Films with (010) faces compared by work function and density of states near the Fermi level

This table covers 12 films with (010) faces. It shows work function and density of states near the Fermi level. Each value is a PBE result from CP2K. All structures come from an earlier relaxation with LDA.

| crystal | crystal structure | film | work function (eV) | DOS within 0.2 eV of the Fermi level (states/eV per atom) |
|---|---|---|---|---|
| NiGe(010) | Pnma | 5.1 Å | 4.52 | 0.5 |
| TiTaAl4(010) | Amm2 | 7.7 Å | 4.52 | 0.5 |
| Hf2Ti7(010) | Amm2 | 13.6 Å | 4.17 | 1.3 |
| TaNb2CN2(010) | Immm | 6.6 Å | 3.28 | 0.6 |
| Pt2SiGe(010) | Pmc2_1 | 6.0 Å | 4.66 | 0.5 |
| NiPtSi2(010) | Pmc2_1 | 5.7 Å | 4.75 | 0.6 |
| TiTaW2(010) | Cmm2 | 9.0 Å | 4.74 | 1.2 |
| NbW(010) | Cmmm | 11.2 Å | 4.61 | 0.8 |
| NbWCN(010) | Cm | 8.7 Å | 4.23 | 0.5 |
| TiTaGe2(010) | Amm2 | 8.9 Å | 3.78 | 0.8 |
| NbWB2(010) | Amm2 | 6.4 Å | 4.42 | 0.5 |
| CoNiSiGe(010) | Pmc2_1 | 5.7 Å | 4.44 | 0.4 |

The largest work function belongs to NiPtSi2(010) (4.75 eV). The smallest work function belongs to TaNb2CN2(010) (3.28 eV). In this table, density of states near the Fermi level and work function show no clear relation. The 4 crystals that contain tantalum have a mean work function of 4.08 eV. The others average 4.47 eV.